The table below gives the band gaps of 17 crystals that contain oxygen, which I calculated with LAK in VASP 6.6.1. I took the structures from an earlier relaxation at the PBEsol level. The mean atomic mass is not a calculated result but follows directly from the formula.

```
crystal             mean atomic mass (u)  band gap (eV)
CO2 (P6_222)                          15            7.1
Eu2ZrTiO6 (P4/mmm)                    54            0.0
NaLiTaNbO6 (R3)                       40            3.8
LiCuO2 (C2/m)                         26            0.9
HfVO4 (Pmc2_1)                        49            0.0
MgZnAl4O8 (F-43m)                     23            5.5
Y2ZrPbO6 (R32)                        57            2.4
Na2TiMoO6 (R3)                        29            2.4
NaH2IO2 (Cmcm)                        31            3.0
Li4VInO6 (Cm)                         24            2.9
TaNbO5 (P2/m)                         51            3.2
ScBiO3 (R32)                          60            2.7
CaCd3O4 (Pm-3m)                       55            0.7
Ba2RuO4 (I4/mmm)                      63            0.0
SiO2 (P3_221)                         20            6.4
ZrWGe4O8 (P2/m)                       50            0.0
Ca2GeO4 (P-3m1)                       31            4.4
```

Crystals with a higher mean atomic mass mostly have a smaller band gap. TaNbO5 and LiCuO2 go against this: TaNbO5 has the higher mean atomic mass of the two (51 u against 26 u), yet its band gap is larger (3.2 eV against 0.9 eV). TaNbO5 and ZrWGe4O8 have nearly the same mean atomic mass (51 u and 50 u) but clearly different band gap (3.2 eV and 0.0 eV).